### Crystals that contain oxygen and their computed band gap, effective hole mass and effective electron mass

For 8 crystals that contain oxygen, we calculated band gap, effective hole mass and effective electron mass with LDA as implemented in GPAW, and the results are collected below. For the structures, we relied on a prior relaxation with PBE.

```json
[
  {"crystal": "Li2NbCo3O8", "structure": "R-3m", "band gap (eV)": 0.63, "hole mass (mₑ)": 2.73, "electron mass (mₑ)": 1.2},
  {"crystal": "TiSi3O8", "structure": "Immm", "band gap (eV)": 1.49, "hole mass (mₑ)": 1.50, "electron mass (mₑ)": 1.4},
  {"crystal": "SiGeSn2O8", "structure": "Cmmm", "band gap (eV)": 1.01, "hole mass (mₑ)": 1.40, "electron mass (mₑ)": 0.2},
  {"crystal": "Si3GeO8", "structure": "P2/m", "band gap (eV)": 3.24, "hole mass (mₑ)": 1.27, "electron mass (mₑ)": 0.5},
  {"crystal": "BaSrHf2O6", "structure": "Fm-3m", "band gap (eV)": 3.47, "hole mass (mₑ)": 1.22, "electron mass (mₑ)": 0.5},
  {"crystal": "TaPbAsO6", "structure": "P312", "band gap (eV)": 1.35, "hole mass (mₑ)": 0.60, "electron mass (mₑ)": 0.5},
  {"crystal": "MgZn5O6", "structure": "P31m", "band gap (eV)": 1.06, "hole mass (mₑ)": 0.56, "electron mass (mₑ)": 0.2},
  {"crystal": "GeTeO4", "structure": "Cmmm", "band gap (eV)": 0.48, "hole mass (mₑ)": 0.56, "electron mass (mₑ)": 0.9}
]
```

Knowing the band gap of a crystal here tells you little about its effective electron mass. At one end of the band gap range we find BaSrHf2O6 with 3.47 eV, and at the other end GeTeO4 with 0.48 eV.